Logged here are 10 crystals of space group P312 with their minimum direct gap and lattice parameter a, computed at the r2SCAN level using the unnamed code.

| crystal | minimum direct gap (eV) | a (Å) |
|---|---|---|
| Si3GeO8 | 5.444 | 5.0528 |
| Hf3GeO8 | 5.141 | 6.0427 |
| GaBiTeO6 | 3.003 | 5.1633 |
| GeSn3O8 | 2.850 | 5.5310 |
| SrPtTeO6 | 2.818 | 5.2315 |
| SrBiSbO6 | 2.484 | 5.4342 |
| CaBiAsO6 | 2.413 | 5.2043 |
| SrBiAsO6 | 2.339 | 5.2428 |
| BaBiAsO6 | 2.301 | 5.2775 |
| SrMoTeO6 | 1.385 | 5.4041 |

Minimum direct gap runs from 1.385 eV for SrMoTeO6 up to 5.444 eV for Si3GeO8. No obvious pattern links the minimum direct gap of these crystals to their lattice parameter a. Splitting the table, the 3 crystals that contain germanium average 4.478 eV in minimum direct gap, and the rest average 2.392 eV.